Computed mean nearest-neighbour distance, ionisation energy and minimum direct gap for films with (11-20) faces

The mean nearest-neighbour distance, ionisation energy and minimum direct gap in this table rest on calculations with PBEsol in the unnamed plane-wave code and cover 6 films with (11-20) faces.

| crystal | crystal structure | film | mean nearest-neighbour distance (Å) | ionisation energy (eV) | minimum direct gap (eV) |
|---|---|---|---|---|---|
| Mg2CdHgTe4(11-20) | P3m1 | 9.2 Å | 2.749 | 5.479 | 1.657 |
| AlInAs2(11-20) | R3m | 12.5 Å | 2.489 | 5.126 | 1.114 |
| Zn2Cd3Se2S3(11-20) | R3m | 8.1 Å | 2.394 | 5.867 | 1.704 |
| LiCuBrCl(11-20) | P3m1 | 3.9 Å | 2.265 | 5.156 | 2.523 |
| HfSiC2(11-20) | – | 10 Å, Hf at the surface | 1.926 | 3.779 | 0.963 |
| MgSiN2(11-20) | P3m1 | 6.2 Å | 1.763 | 4.978 | 1.880 |

The table shows a tendency for the mean nearest-neighbour distance to be larger when the ionisation energy is higher. Compared with Mg2CdHgTe4(11-20), Zn2Cd3Se2S3(11-20) has a higher ionisation energy (5.867 eV against 5.479 eV) and still a mean nearest-neighbour distance that is smaller (2.394 Å against 2.749 Å). The table places Mg2CdHgTe4(11-20) at the top in mean nearest-neighbour distance with 2.749 Å and MgSiN2(11-20) at the bottom with 1.763 Å.